Below are 9 crystals that contain niobium. Their band gap and effective electron mass come from SCAN calculations run in VASP 6.6.1. The crystal structures were relaxed beforehand with PBEsol, a different method from the one used for these values.

| crystal | band gap (eV) | electron mass (mₑ) |
|---|---|---|
| YNbO4 (P2/c) | 3.8 | 2.06 |
| NaLiTaNbO6 (R3) | 3.6 | 1.28 |
| Sr2Nb2O7 (Cmc2_1) | 3.1 | 0.97 |
| Ba2Nb2O7 (Cmc2_1) | 3.0 | 0.96 |
| ScNbPb2O6 (Fm-3m) | 2.9 | 0.28 |
| Sc2TaNbO8 (P2) | 4.2 | 1.97 |
| Li3NbO8 (I-42m) | 3.1 | 0.84 |
| Na3NbO8 (I-42m) | 3.3 | 2.39 |
| TaNbAl2O8 (Cm) | 4.1 | 1.50 |

The band gap and the effective electron mass tend to go together. A larger band gap usually comes with a larger effective electron mass. Compare TaNbAl2O8 and Na3NbO8: the band gap is 4.1 eV for TaNbAl2O8 and 3.3 eV for Na3NbO8, while the effective electron mass is 1.50 mₑ and 2.39 mₑ. So here the larger band gap goes with the smaller effective electron mass.